Calculations with HSE06, run in VASP, provide the density, mean nearest-neighbour distance and band gap of the 11 crystals that contain copper in the table below.

```
crystal       structure  density (g/cm³)  mean nearest-neighbour distance (Å)  band gap (eV)
AlGaCu2Se4       P222_1             5.10                               2.4151            1.8
CdCuAgSiSe4         I-4             5.38                               2.4037            1.4
Cu2HgSiSe4        I-42m             6.12                               2.3801            1.0
CaCu2GeSe2S2         C2             4.28                               2.3466            2.2
CuAgHgGeS4          I-4             5.49                               2.3292            1.2
Mg2AlCuS4         I-42m             2.70                               2.3173            3.5
CdCu2GeS4          Aem2             4.52                               2.2908            1.5
Cu2Se             Pn-3m             4.73                               2.2733            2.9
ZnCu2GeS4          Aem2             4.32                               2.2608            1.8
Cu2S              Pn-3m             4.31                               2.1507            2.8
Cu2O              Pn-3m             6.01                               1.8581            2.0
```

The density and the band gap tend to move in opposite directions: a higher density usually comes with a smaller band gap. Compare Cu2O with CdCu2GeS4: the density is 6.01 g/cm³ for Cu2O and 4.52 g/cm³ for CdCu2GeS4, while the band gap is 2.0 eV and 1.5 eV. So the crystal with the higher density here has the larger band gap.

The band gap ranges from 1.0 eV for Cu2HgSiSe4 to 3.5 eV for Mg2AlCuS4. The series Cu2O 2.0 eV, Cu2S 2.8 eV, Cu2Se 2.9 eV replaces one element by heavier members of its group, and the band gap rises at every step.